Each row of the table is one of 12 films with (111) faces. The columns hold net spin moment per atom and work function. These were obtained from calculations with PBE in VASP.

```
crystal         crystal structure                     film  net moment per atom (μB)  work function (eV)
VPt3(111)              Cu3Au type                    4.5 Å                       0.0                5.46
Ni3Ag2(111)                     –  10 Å, Ag at the surface                       0.3                4.79
NiPt3(111)             Cu3Au type                    6.7 Å                       0.4                5.53
PtRh(111)                       –   9 Å, Rh at the surface                       0.5                5.23
Ni(111)                       fcc                   16.3 Å                       0.6                5.03
Ni3Pt(111)             Cu3Au type                   10.6 Å                       0.6                5.16
Co3Ru2(111)                     –  10 Å, Ru at the surface                       0.8                5.21
MnNi3(111)             Cu3Au type                    4.1 Å                       1.4                4.70
Fe3Ni3Pt2(111)                  –   9 Å, Ni at the surface                       1.5                4.94
Co(111)                         –  14 Å, Co at the surface                       1.7                4.99
GaFe3(111)                      –   8 Å, Fe at the surface                       1.8                4.77
Fe(111)                       bcc                    4.1 Å                       2.7                3.86
```

For Fe(111), the net spin moment per atom is 2.7 μB. No other crystal in the table reaches this value. At the other end, VPt3(111) has the smallest net spin moment per atom, 0.0 μB. Sorting by net spin moment per atom gives a rough picture of the work function. Crystals with a larger net spin moment per atom mostly have a smaller work function. The tendency does not hold for every pair. For Co3Ru2(111), the net spin moment per atom is larger than for Ni3Ag2(111) (0.8 μB and 0.3 μB), but the work function is larger (5.21 eV and 4.79 eV). Consider the 3 crystals that contain iron. Their net spin moment per atom averages 2.0 μB. The remaining crystals average 0.7 μB.